The table summarizes PBE results from VASP 6.6.1 for the densities of 10 crystals that contain oxygen. The mean atomic mass in the table requires no calculation, since it follows from the formula.

| crystal | structure | density (g/cm³) | mean atomic mass (u) |
|---|---|---|---|
| K2NbO3 | P-6m2 | 3.264 | 37 |
| Ti3O | I4/mmm | 4.668 | 40 |
| PdTeSe2O | P4/mmm | 6.768 | 82 |
| CaLi2O2 | P-3m1 | 2.665 | 17 |
| PrScO3 | Pnma | 5.805 | 47 |
| CaH12Cl2O6 | P321 | 1.677 | 10 |
| MgO | Cmmm | 1.948 | 20 |
| La2O | P4/mbm | 5.889 | 98 |
| SiO3 | ReO3 type | 3.014 | 19 |
| TaTlO2 | P6/mmm | 9.609 | 104 |

Among these crystals, TaTlO2 has the highest density at 9.609 g/cm³, while CaH12Cl2O6 has the lowest at 1.677 g/cm³. Looking down the table, the crystals with a higher density mostly show a higher mean atomic mass as well. PdTeSe2O does not fit this tendency: its density is higher than that of La2O (6.768 g/cm³ against 5.889 g/cm³), yet its mean atomic mass is lower (82 u against 98 u). A volume per atom of 27.6 Å³ for La2O, against 20.0 Å³ for PdTeSe2O, is why La2O ends up less dense even though its atoms are heavier. Density is mean atomic mass divided by volume per atom, and here the volume difference outweighs the mass difference.